# Calculated surface energy and work function of films that contain aluminium

The table lists the surface energy and work function of 10 films that contain aluminium, calculated with PBEsol in the unnamed code.

```
crystal          crystal structure    film  surface energy (J/m²)  work function (eV)
La2Al2I(11-20)            P6_3/mmc   4.4 Å                  0.960                 3.3
MgAl5(010)                    C2/m   4.4 Å                  1.043                 4.1
Ta2AlC(10-10)             P6_3/mmc  10.6 Å                  3.288                 4.2
AlNiCu(11-20)                 P3m1   8.0 Å                  1.808                 4.4
Al2Au(111)            antifluorite   6.9 Å                  1.191                 4.4
Al2Cu(010)                    Cmcm  11.7 Å                  1.300                 4.5
AlCu(11-20)                   R-3m   8.2 Å                  1.372                 4.5
Al6Cu3Ir(11-20)               P3m1   6.2 Å                  1.476                 4.6
AlAs(001)                rock salt  13.1 Å                  0.538                 4.8
Al4Ni5Cu(110)               P4/mmm   6.1 Å                  1.816                 4.8
```

For the crystals that contain copper, 5 in all, the mean work function came to 4.6 eV. The others averaged 4.2 eV. We saw no clear link between the surface energy and the work function of these crystals.